# Densities of states near the Fermi level for a set of crystals that contain aluminium

Using SIESTA with LDA, the densities of states near the Fermi level were calculated for 8 crystals that contain aluminium, and the table below gives the values. All calculations start from structures relaxed earlier with r2SCAN. No calculation is needed for the mean atomic mass, which is given by the formula.

| crystal | mean atomic mass (u) | DOS within 0.2 eV of the Fermi level (states/eV per atom) |
|---|---|---|
| Ti2AlC (P6_3/mmc) | 34 | 0.351 |
| TiAlN (I-4m2) | 30 | 0.676 |
| Ti2Al2Cu2PdPt (P-4m2) | 72 | 0.472 |
| Ti3TaAl2C2 (P3m1) | 50 | 0.375 |
| BaAl3Cu (I4mm) | 56 | 0.453 |
| VAlFe2 (Heusler) | 47 | 0.127 |
| GaAl3As4 (Pmm2) | 56 | 0.287 |
| AlRu2BiO6 (R3) | 53 | 0.855 |

Within this set, the mean atomic mass and the density of states near the Fermi level do not follow each other in any clear way. The density of states near the Fermi level spans from 0.127 states/eV per atom for VAlFe2 up to 0.855 states/eV per atom for AlRu2BiO6.